Listed below are the formation energy and volume per atom of 7 crystals that contain fluorine. The numbers come from calculations with PBE+D3 as the method and VASP as the code.

| crystal | structure | formation energy (eV/atom) | volume per atom (Å³) |
|---|---|---|---|
| Cd3Br4F2 | I4/mmm | −1.258 | 30.56 |
| Cd3Br2Cl2F2 | Fmmm | −1.306 | 29.08 |
| Cd3Cl4F2 | I4/mmm | −1.350 | 27.87 |
| BaBiS2F | P4/nmm | −1.837 | 24.95 |
| SrBiS2F | P4/nmm | −1.881 | 22.88 |
| KBe2BO3F2 | R32 | −2.887 | 12.05 |
| KBe2BO3F2 | R-3c | −2.887 | 12.05 |

Averaged over the 3 crystals that contain cadmium, the formation energy is −1.305 eV/atom, and over the remaining ones it is −2.373 eV/atom.